## Table of maximum atomic spin moment, distance to the site's neighbours and change in volume per atom for point defects in crystals that contain tellurium

We calculated maximum atomic spin moment, distance to the site's neighbours and change in volume per atom for 9 point defects in crystals that contain tellurium. The method was r2SCAN. The program was the unnamed code. The results are listed below.

```
crystal      crystal structure                      defect  max. spin moment of an atom (μB)  mean distance to neighbours (Å)  change in volume (%)
GeTe                       R3m                    12.5% Fe                              3.41                            2.920                 -3.77
CdTe                    P3_121   V-doped, cell of 24 atoms                              2.76                            2.898                 -2.90
AlCd2AgTe4                Amm2                      25% Fe                              3.39                            2.676                 -2.54
HgTe               zinc blende  Co-doped, cell of 32 atoms                              2.33                            2.605                 -1.92
Ga2TeS2                 I4_1md                      25% As                              0.36                            2.440                 -1.10
Ni3TeO6                     R3  Nb-doped, cell of 40 atoms                              1.65                            2.005                 -0.67
GaIn3Te4                 I-42m  Fe-doped, cell of 32 atoms                              3.57                            2.630                 -0.65
ZnTe                  wurtzite  Fe-doped, cell of 36 atoms                              3.43                            2.638                  0.02
CdCuAgSiTe4                I-4   V-doped, cell of 40 atoms                              1.72                            2.593                  0.28
```

A larger distance to the site's neighbours tends to go with a larger maximum atomic spin moment. V-doped CdTe and Fe-doped GaIn3Te4 run against this tendency. The distance to the site's neighbours of V-doped CdTe is larger, at 2.898 Å against 2.630 Å. Yet its maximum atomic spin moment is smaller, at 2.76 μB against 3.57 μB. The distance to the site's neighbours ranges from 2.005 Å for Nb-doped Ni3TeO6 to 2.920 Å for GeTe with 12.5% Fe.